Calculated surface energy and band gap of films that contain sulfur

For 16 films that contain sulfur I ran PBEsol calculations in GPAW 26.7.0. The table shows the resulting surface energy and band gap.

```
crystal,crystal structure,film,surface energy (J/m²),band gap (eV)
Hf2S(10-10),P6_3/mmc,5.8 Å,2.2,0.00
Zn3CdS4(010),Amm2,4.7 Å,1.5,0.00
BaS(110),rock salt,11.2 Å,0.7,1.54
ScCuS2(11-20),P3m1,7.4 Å,0.7,1.39
Ga2GeS(110),I-42d,15.8 Å,0.6,0.87
Li3AuS2(010),Ibam,11.2 Å,0.6,2.06
Mg3Se2S(11-20),P3m1,6.2 Å,0.6,2.71
MnCd2S3(010),Imm2,6.0 Å,0.5,0.72
GaInSeS(100),Pmn2_1,7.7 Å,0.4,1.14
HfTiS4(010),Cmmm,12.6 Å,0.4,0.00
LiNbS3(11-20),R-3,12.3 Å,0.4,1.02
Pb2TeS(11-20),R-3m,8.7 Å,0.3,1.04
Pb3SeS2(010),Immm,9.0 Å,0.3,0.75
LiInS2(11-20),R3m,3.8 Å,0.3,3.01
Rb2S3(100),Cmc2_1,14.7 Å,0.2,1.32
TaInSe2S2(001),P2_1/c,12.7 Å,0.2,0.25
```

As far as I can tell, the band gap doesn't follow the surface energy here, in either direction. Taking only the 3 crystals that contain lithium, the average band gap is 2.03 eV. The remaining crystals average 0.90 eV.